### Overview of volume per atom and density in crystals of space group Imma that contain tin

This page collects the volume per atom and density of 16 crystals of space group Imma that contain tin, as calculated with PBEsol in GPAW. Unlike the other columns, the mean atomic mass comes straight from the formula rather than from the calculations.

```
crystal    volume per atom (Å³)  density (g/cm³)  mean atomic mass (u)
WSnTe4                     30.8             7.31                135.49
TiSnTe4                    29.4             6.37                112.83
Sn                         26.7             7.39                118.71
InSn                       25.8             7.53                116.76
Sn4Se3S                    25.5             6.06                 92.98
SiGeSn                     25.5             4.77                 73.14
SnSeS                      24.7             5.15                 76.58
TiSnSe4                    24.1             5.54                 80.41
HfSnS4                     22.8             5.16                 70.91
MoSnS4                     21.8             4.36                 57.15
PdSnS2                     20.9             5.74                 72.31
BaSnO3                     14.0             7.20                 60.81
SrSnO3                     13.2             6.39                 50.87
CaTa2SnO7                  13.2             7.23                 57.52
Mg2SnO4                    11.6             4.73                 33.05
MgZnSnO4                   11.4             5.67                 38.91
```

The volume per atom is largest for WSnTe4 and smallest for MgZnSnO4, at 30.8 Å³ and 11.4 Å³ respectively. A larger volume per atom tends to go with a higher mean atomic mass, although not in every case.

Comparing SiGeSn and TiSnSe4 shows an exception. The volume per atom is larger for SiGeSn (25.5 Å³) than for TiSnSe4 (24.1 Å³). The mean atomic mass, however, is lower for SiGeSn (73.14 u) than for TiSnSe4 (80.41 u). The mean volume per atom is 12.7 Å³ for the 5 crystals that contain oxygen and 25.3 Å³ for all the others. The volume per atom of InSn and of SiGeSn is nearly identical, at 25.8 Å³ and 25.5 Å³, yet the mean atomic mass is 116.76 u for InSn and 73.14 u for SiGeSn.